### Calculated net spin moment per atom and work function for films with (11-20) faces

The values in the following table are the net spin moment per atom and work function of 8 films with (11-20) faces. I obtained them from r2SCAN calculations carried out in the unnamed plane-wave code. Before these calculations I relaxed the crystal structures with a different method, PBEsol.

| crystal | crystal structure | film | net moment per atom (μB) | work function (eV) |
|---|---|---|---|---|
| CoCu2Ag(11-20) | P-6m2 | 6.5 Å | 0.47 | 4.362 |
| CrTe(11-20) | NiAs type | 10.1 Å | 1.96 | 4.205 |
| MnSb(11-20) | – | 8 Å, Mn at the surface | 1.78 | 4.415 |
| CoCu(11-20) | WC type | 4.9 Å | 0.92 | 4.439 |
| CoAg(11-20) | WC type | 6.7 Å | 0.92 | 4.327 |
| FeCoNi(11-20) | P3m1 | 3.7 Å | 1.93 | 4.070 |
| FeCo5(11-20) | P-6m2 | 4.9 Å | 2.05 | 4.500 |
| FeCo2(11-20) | P-6m2 | 7.3 Å | 2.18 | 4.255 |

Of the crystals listed, FeCo2(11-20) has the largest net spin moment per atom, 2.18 μB, and CoCu2Ag(11-20) the smallest, 0.47 μB. In this table the net spin moment per atom and the work function show no clear relation. A mean net spin moment per atom of 2.05 μB for the 3 crystals that contain iron stands against a mean of 1.21 μB for all others.